Maximum atomic spin moment, defect formation energy and maximum gap near the Fermi level across point defects in crystals that contain sodium

Here is a table of 10 point defects in crystals that contain sodium with their maximum atomic spin moment, defect formation energy and maximum gap near the Fermi level, all calculated with PBEsol in VASP 6.6.1.

| crystal | crystal structure | defect | max. spin moment of an atom (μB) | defect formation energy (eV) | max. gap near the Fermi level (eV) |
|---|---|---|---|---|---|
| Na2AlNiF7 | Imma | Li interstitial, cell of 45 atoms | 1.6 | -0.745 | 1.3 |
| Na6S2ClO8F | Fm-3m | S vacancy, cell of 35 atoms | 1.2 | 14.277 | 2.1 |
| NaLiNb2O6 | R3 | Li-on-Nb antisite (site 1 of 2), cell of 40 atoms | 0.6 | 12.296 | 2.1 |
| NaBiSe2 | R3m | Se interstitial, cell of 33 atoms | 0.6 | 1.756 | 0.2 |
| NaI | rock salt | I interstitial, cell of 33 atoms | 0.3 | 4.542 | 2.0 |
| NaRhO2 | R-3m | Na vacancy, cell of 27 atoms | 0.1 | 1.970 | 1.2 |
| Na2S | Pnma | Na vacancy (3-fold site), cell of 23 atoms | 0.1 | 1.205 | 2.3 |
| Na3Li3CdBr8 | C2/m | Li vacancy (site 2 of 2), cell of 29 atoms | 0.1 | 3.952 | 3.3 |
| Na3SbO3 | I-43m | Na vacancy, cell of 27 atoms | 0.1 | 3.229 | 2.6 |
| NaCl | rock salt | Cl vacancy, cell of 31 atoms | 0.0 | 0.764 | 3.9 |

- The S vacancy in Na6S2ClO8F has the highest defect formation energy, at 14.277 eV, while the Li interstitial in Na2AlNiF7 has the lowest, at -0.745 eV.
- In this table there is no clear relation between the maximum atomic spin moment and the defect formation energy.
- Splitting the table helps here: the 4 crystals that contain oxygen average 7.943 eV in defect formation energy, the others 1.912 eV.

For clarity, these are neutral defects, and the energies assume atoms are exchanged with the pure elements.